# Computed minimum optical phonon frequency, maximum zone-centre phonon frequency without LO shift and mean nearest-neighbour distance for a set of crystals of space group P2/m

The data set covers 9 crystals of space group P2/m. For each of them the minimum optical phonon frequency, maximum zone-centre phonon frequency without LO shift and mean nearest-neighbour distance were calculated in UPET 0.3.1 with PET-OMAD-S, and the results are listed in the table.

<table>
<tr><th>crystal</th><th>min. optical phonon at Γ (cm⁻¹)</th><th>max. phonon at Γ, no LO shift (cm⁻¹)</th><th>mean nearest-neighbour distance (Å)</th></tr>
<tr><td>TiNb2Re</td><td>142.09</td><td>240.9</td><td>2.70</td></tr>
<tr><td>TaMo5</td><td>114.08</td><td>249.7</td><td>2.71</td></tr>
<tr><td>HfW3O8</td><td>77.84</td><td>722.7</td><td>1.98</td></tr>
<tr><td>CaMgZn4As4</td><td>60.72</td><td>237.4</td><td>2.57</td></tr>
<tr><td>Ag3RhSn4</td><td>36.83</td><td>218.2</td><td>2.72</td></tr>
<tr><td>MgGaTe2I</td><td>34.62</td><td>253.2</td><td>2.80</td></tr>
<tr><td>YGa5N6</td><td>-53.49</td><td>663.3</td><td>2.10</td></tr>
<tr><td>Y6ScGaN8</td><td>-61.40</td><td>591.7</td><td>2.34</td></tr>
<tr><td>MgScTe2I</td><td>-133.15</td><td>226.4</td><td>2.87</td></tr>
</table>

The minimum optical phonon frequency ranges from -133.15 cm⁻¹ for MgScTe2I up to 142.09 cm⁻¹ for TiNb2Re. No clear trend connects the mean nearest-neighbour distance with the minimum optical phonon frequency here. Averaged over the 3 crystals that contain gallium, the minimum optical phonon frequency is -26.76 cm⁻¹. For the remaining crystals the mean is 49.73 cm⁻¹. Wherever a phonon table contains a negative frequency, that value denotes an imaginary mode, and the structure in question is therefore not stable as given.